# Calculated volume per atom, density and formation energy for a set of crystals of space group Immm that contain silicon

Calculations with SevenNet at the SevenNet-l3i5 level supply the volume per atom, density and formation energy of the 15 crystals of space group Immm that contain silicon assembled in the table.

| crystal | volume per atom (Å³) | density (g/cm³) | formation energy (eV/atom) |
|---|---|---|---|
| TiSi3O8 | 8.621 | 4.175 | -2.6506 |
| RuSi3O8 | 8.849 | 4.899 | -2.0856 |
| HfSi3O8 | 9.213 | 5.869 | -2.6853 |
| SiGe2SnO8 | 10.006 | 5.809 | -1.7901 |
| SiGeSn2O8 | 10.650 | 6.057 | -1.7816 |
| Hf2SiGeO8 | 10.764 | 7.530 | -2.7185 |
| TiSiSn2O8 | 10.931 | 5.587 | -2.1386 |
| Hf3SiO8 | 11.483 | 8.334 | -3.2066 |
| HfSiSn2O8 | 11.501 | 6.882 | -2.2504 |
| SiSnPb2O8 | 12.409 | 7.685 | -1.3544 |
| Co2NiSi6 | 12.886 | 4.941 | -0.4682 |
| Co2PtSi6 | 13.727 | 6.471 | -0.4768 |
| NiRu2Si6 | 14.271 | 5.551 | -0.4234 |
| CoPt2Si6 | 14.830 | 7.684 | -0.4749 |
| NiPd2Si6 | 15.240 | 5.327 | -0.2865 |

The data suggest that the formation energy is generally higher in crystals whose volume per atom is larger. One pair that goes against it is Hf3SiO8 and RuSi3O8. Although Hf3SiO8 has the larger volume per atom, 11.483 Å³ compared with 8.849 Å³, its formation energy of -3.2066 eV/atom is lower than the -2.0856 eV/atom of RuSi3O8. For the 10 crystals that contain oxygen, the mean volume per atom comes to 10.443 Å³, and for the remaining crystals to 14.191 Å³.